The table below lists the lattice parameter a, density, lattice parameter b and band gap of 7 crystals of space group Cmm2 that contain oxygen, all calculated with r2SCAN+rVV10 in the unnamed plane-wave code.

```
crystal    a (Å)  density (g/cm³)  b (Å)  band gap (eV)
SiGe2SnO8  6.204            6.110   6.32            2.7
Ti2SiSnO8  6.390            5.097   6.38            2.1
Hf2SiSnO8  6.537            7.891   6.58            3.6
Zr2SiSnO8  6.549            5.641   6.61            3.3
SiSnPb2O8  6.616            8.173   6.64            0.2
Mo2S3O3    7.091            3.186   9.16            0.0
W2S3O3     7.211            4.902   9.17            0.0
```

W2S3O3 stands out with the largest lattice parameter a, 7.211 Å, whereas the smallest value, 6.204 Å, is found for SiGe2SnO8. Here the lattice parameter b and the lattice parameter a give identical orderings of the crystals, with no exceptions. Replacing one element by its heavier group neighbours does not shift the lattice parameter a the same way at each step: Ti2SiSnO8 6.390 Å, Zr2SiSnO8 6.549 Å, Hf2SiSnO8 6.537 Å.